## Band gap, mean nearest-neighbour distance and lattice parameter c for a set of crystals of space group I-42d

Calculations with r2SCAN+rVV10 in VASP gave the band gap, mean nearest-neighbour distance and lattice parameter c of 7 crystals of space group I-42d, which are listed here. The mean atomic mass is derived from the formula of each crystal and is not a calculated quantity.

| crystal | mean atomic mass (u) | band gap (eV) | mean nearest-neighbour distance (Å) | c (Å) |
|---|---|---|---|---|
| BeSnSb2 | 92.81 | 0.2 | 2.55 | 12.169 |
| BeSnAs2 | 69.39 | 0.9 | 2.36 | 11.270 |
| BeSnP2 | 47.42 | 1.2 | 2.27 | 10.853 |
| MgGeAs2 | 61.69 | 1.2 | 2.48 | 11.065 |
| MgSiAs2 | 50.56 | 1.4 | 2.42 | 10.646 |
| MgCdTe2 | 97.98 | 2.1 | 2.79 | 12.982 |
| SnS2 | 60.94 | 2.2 | 2.41 | 10.317 |

MgCdTe2 shows the largest lattice parameter c, 12.982 Å, while SnS2 shows the smallest lattice parameter c, 10.317 Å. The lattice parameter c and the mean atomic mass generally rise together across the table. The tendency does not hold for BeSnP2 and SnS2. Although BeSnP2 has the larger lattice parameter c, 10.853 Å compared with 10.317 Å, its mean atomic mass of 47.42 u is lower than the 60.94 u of SnS2. In the series BeSnP2 10.853 Å, BeSnAs2 11.270 Å, BeSnSb2 12.169 Å, one element is replaced by the next one down its group, and the lattice parameter c rises at each step.